Calculations with LDA in SIESTA 5.4.2 gave the mean nearest-neighbour distance and formation energy of 10 crystals of space group Fmm2, which are collected in the table. Unlike the other columns, the mean atomic mass was not calculated but derived from the formula.

<table>
<tr><th>crystal</th><th>mean nearest-neighbour distance (Å)</th><th>mean atomic mass (u)</th><th>formation energy (eV/atom)</th></tr>
<tr><td>Si3Ge2C3</td><td>1.981</td><td>33.19</td><td>0.309</td></tr>
<tr><td>Si3Sn</td><td>2.410</td><td>50.74</td><td>0.195</td></tr>
<tr><td>Pb2Se3S</td><td>2.608</td><td>113.90</td><td>-0.379</td></tr>
<tr><td>ZnCu2GeSe2S2</td><td>2.292</td><td>60.90</td><td>-0.379</td></tr>
<tr><td>Pb2SeS3</td><td>2.467</td><td>98.26</td><td>-0.452</td></tr>
<tr><td>Zn2AlAgSe2S2</td><td>2.337</td><td>60.96</td><td>-0.703</td></tr>
<tr><td>TaW7N8</td><td>2.172</td><td>98.74</td><td>-0.862</td></tr>
<tr><td>BN</td><td>1.447</td><td>12.41</td><td>-1.713</td></tr>
<tr><td>TaNb7N8</td><td>2.200</td><td>58.96</td><td>-1.789</td></tr>
<tr><td>TaV7N8</td><td>2.036</td><td>40.60</td><td>-1.814</td></tr>
</table>

The mean nearest-neighbour distance ranges from 1.447 Å for BN to 2.608 Å for Pb2Se3S. In general, the mean nearest-neighbour distance is larger where the mean atomic mass is higher. One departure from this concerns TaW7N8 and Si3Sn. Although the mean atomic mass of TaW7N8 is higher, at 98.74 u against 50.74 u, its mean nearest-neighbour distance is smaller, at 2.172 Å against 2.410 Å.